The density, mean nearest-neighbour distance and formation energy tabulated here were calculated for 7 crystals of three elements. The calculations used PBEsol and were run in the unnamed plane-wave code.

| crystal | density (g/cm³) | mean nearest-neighbour distance (Å) | formation energy (eV/atom) |
|---|---|---|---|
| FeCo2Pd (Pmmm) | 9.83 | 2.45 | 0.0703 |
| K3Li3Bi2 (P-6m2) | 3.46 | 3.20 | -0.3009 |
| TaVS5 (P2/m) | 4.64 | 2.29 | -0.5674 |
| Zr3Al3C5 (P6_3/mmc) | 5.21 | 2.14 | -0.6054 |
| CaIrSi3 (I4mm) | 6.15 | 2.49 | -0.6837 |
| NbVN2 (P-62m) | 7.45 | 2.13 | -1.2983 |
| Na3CrF6 (P-31c) | 2.87 | 2.02 | -2.7529 |

The largest mean nearest-neighbour distance in the table belongs to K3Li3Bi2 (3.20 Å). The smallest mean nearest-neighbour distance belongs to Na3CrF6 (2.02 Å). The formation energy and the mean nearest-neighbour distance broadly rise together: entries whose formation energy is higher mostly have a mean nearest-neighbour distance that is larger too. One departure from the trend involves TaVS5 and CaIrSi3. The formation energy is -0.5674 eV/atom for TaVS5 and -0.6837 eV/atom for CaIrSi3, whereas the mean nearest-neighbour distance is 2.29 Å and 2.49 Å respectively, so the mean nearest-neighbour distance of TaVS5 is smaller despite its higher formation energy.